The table lists the effective hole mass, band gap and effective electron mass of 9 crystals that contain gallium, calculated with mBJ in VASP. The geometries used were relaxed with r2SCAN in advance. Unlike the other columns, the mean atomic mass comes from the formula alone.

```
crystal,hole mass (mₑ),band gap (eV),mean atomic mass (u),electron mass (mₑ)
Al3GaO6 (Cm),4.21,5.786,24.7,0.436
Ga6As5N (P31m),0.23,0.640,67.2,0.110
Ga2InSb3 (Imm2),0.09,0.511,103.3,0.035
YGaO3 (R3c),2.54,5.791,41.3,0.546
Ga4TeSeS2 (Ama2),0.54,0.530,68.7,0.503
Ga4Cl7 (R-3m),3.48,3.650,47.9,1.047
BaHfGa2O6 (P4/mmm),1.41,3.030,55.1,0.725
GaBiO3 (I4/mcm),1.80,2.439,65.3,0.320
Ga3InSb4 (P-43m),0.09,0.504,101.4,0.038
```

Values of effective electron mass range from 0.035 mₑ for Ga2InSb3 to 1.047 mₑ for Ga4Cl7. Where the band gap is larger, the effective electron mass is mostly larger too. Al3GaO6 and BaHfGa2O6 run against this: Al3GaO6 has the larger band gap (5.786 eV against 3.030 eV), yet its effective electron mass is smaller, 0.436 mₑ against 0.725 mₑ. YGaO3 and Ga4Cl7 also run against the tendency. The band gap of YGaO3 is larger (5.791 eV versus 3.650 eV), but its effective electron mass is smaller than that of Ga4Cl7 (0.546 mₑ versus 1.047 mₑ).